7 crystals of two elements with their band gap and refractive index at 193 nm, calculated with TASK in VASP. Geometries come from a relaxation with r2SCAN. Unlike the other columns, mean atomic mass follows directly from the formula.

| crystal | band gap (eV) | mean atomic mass (u) | refractive index at 193 nm |
|---|---|---|---|
| Ga2S3 (Cc) | 3.24 | 47.13 | 2.589 |
| TiO2 (Pbca) | 3.16 | 26.62 | 1.882 |
| In2S3 (Cc) | 3.02 | 65.16 | 2.365 |
| W2Si (P-31m) | 0.00 | 131.92 | 1.694 |
| WO2 (Pbca) | 0.00 | 71.95 | 1.602 |
| VPt8 (I4/mmm) | 0.00 | 179.06 | 1.185 |
| VAg8 (I4/mmm) | 0.00 | 101.54 | 1.026 |

Ga2S3 has the highest refractive index at 193 nm (2.589), and VAg8 has the lowest refractive index at 193 nm (1.026). Mostly, a crystal with a larger band gap also has a higher refractive index at 193 nm. For TiO2 the band gap is larger than for In2S3 (3.16 eV, 3.02 eV), but the refractive index at 193 nm is lower (1.882, 2.365).